### Calculated electron affinity and surface energy of films that contain oxygen

We consider 8 films that contain oxygen. Their electron affinity and surface energy were calculated at the optB88-vdW level with SIESTA and are listed in the table.

```
crystal,crystal structure,film,electron affinity (eV),surface energy (J/m²)
CdSnO3(100),C2/m,17.4 Å,6.320,0.846
CuAgO(100),P4_322,4.4 Å,5.148,0.900
Cd2SnO4(010),Pbam,5.1 Å,5.117,1.180
Rh2O3(0001),R-3c,4.6 Å,4.998,1.501
ZnO(10-10),wurtzite,11.4 Å,4.708,1.318
SiO2(100),P4_2/mnm,6.4 Å,4.570,1.611
ZrO2(001),I4_1/amd,13.3 Å,2.942,1.353
HfO2(010),P2_12_12,10.3 Å,1.625,3.123
```

As a rule, though not without exceptions, the crystals with the higher surface energies show the smaller electron affinities. Rh2O3(0001) runs against this trend. Its surface energy is higher than that of ZnO(10-10) (1.501 J/m² against 1.318 J/m²), yet its electron affinity is larger (4.998 eV against 4.708 eV). Of all entries, CdSnO3(100) shows the largest electron affinity and HfO2(010) the smallest, at 6.320 eV and 1.625 eV respectively.